## Crystals of three elements and their volume per atom, band gap and formation energy

For 17 crystals of three elements, the table gives volume per atom, band gap and formation energy. The values come from AM05 calculations run in SIESTA. Unlike the other columns, the mean atomic mass needs no calculation beyond the formula.

\begin{tabular}{lrrrr}
\hline
crystal & volume per atom (Å³) & band gap (eV) & mean atomic mass (u) & formation energy (eV/atom) \\
\hline
CrMoN2 (P-3m1) & 8.87 & 0.000 & 44 & -0.76 \\
Al2AsP (Cm) & 22.00 & 1.422 & 40 & -0.47 \\
K6SeC (P-6m2) & 34.76 & 0.000 & 41 & 0.23 \\
Rb2NiTe2 (Immm) & 33.55 & 0.164 & 97 & -0.61 \\
GaIn10Ge (C2) & 24.95 & 0.000 & 108 & 0.05 \\
Hf3CN2 (C2/m) & 11.68 & 0.000 & 96 & -1.76 \\
W4Si5Ge3 (Cm) & 13.96 & 0.000 & 91 & -0.29 \\
LiTaO3 (P4/mbm) & 11.34 & 2.270 & 47 & -2.67 \\
Ag6SeC (P-6m2) & 17.09 & 0.000 & 92 & 0.68 \\
InAuPd2 (P-3m1) & 16.77 & 0.000 & 131 & -0.18 \\
RbLi4La (P6/mmm) & 35.33 & 0.000 & 42 & 0.20 \\
HfNb2N3 (P4/mmm) & 10.84 & 0.000 & 68 & -1.54 \\
ZnBeO2 (P3m1) & 9.29 & 2.259 & 27 & -1.99 \\
SrSnO3 (I4/mcm) & 13.53 & 1.519 & 51 & -2.32 \\
In2SbP (R3m) & 30.52 & 0.000 & 96 & -0.11 \\
KIO3 (P2\_1/m) & 19.83 & 2.766 & 43 & -0.81 \\
Ca3ZnO4 (Pm-3m) & 12.79 & 1.290 & 31 & -2.61 \\
\hline
\end{tabular}

At the top of the range in volume per atom stands RbLi4La with 35.33 Å³. At the bottom stands CrMoN2 with 8.87 Å³. As a rule, the entries with a higher formation energy are also those with a larger volume per atom.

Compare CrMoN2 with SrSnO3. CrMoN2 has the higher formation energy, -0.76 eV/atom against -2.32 eV/atom, and still its volume per atom of 8.87 Å³ is smaller than the 13.53 Å³ of SrSnO3. Likewise, Ag6SeC has a higher formation energy than Rb2NiTe2, 0.68 eV/atom compared with -0.61 eV/atom, while its volume per atom is smaller, with 17.09 Å³ for Ag6SeC and 33.55 Å³ for Rb2NiTe2. The 3 crystals that contain nitrogen have a mean volume per atom of 10.46 Å³, the others one of 21.12 Å³. Measured band gaps are usually larger than those from AM05.